We calculated the density and mean nearest-neighbour distance of 10 crystals of two elements with MACE-MPA-0 in MACE 0.3.16. The table collects the results. The mean atomic mass is not computed but derived from the chemical formula.

```
crystal  structure  density (g/cm³)  mean nearest-neighbour distance (Å)  mean atomic mass (u)
TaW         P4/mmm           17.661                                2.800                   182
TlI      rock salt            6.041                                3.571                   166
Ta3Al     P6_3/mmc           13.640                                2.884                   142
AuSb3       I4/mmm            9.297                                3.085                   141
TlCl     rock salt            5.692                                3.271                   120
TiW         P4/mmm           11.869                                2.664                   116
TaAl          R-3m           10.059                                2.886                   104
BiS2          C2/m            5.866                                2.440                    91
AlCu          Cmmm            5.433                                2.531                    45
SrC2          C2/c            3.194                                1.758                    37
```

As a tendency, a higher mean atomic mass is found together with a larger mean nearest-neighbour distance. One exception is TlCl, whose mean nearest-neighbour distance (3.271 Å) is larger than that of TaW (2.800 Å) while its mean atomic mass (120 u) is lower than that of TaW (182 u).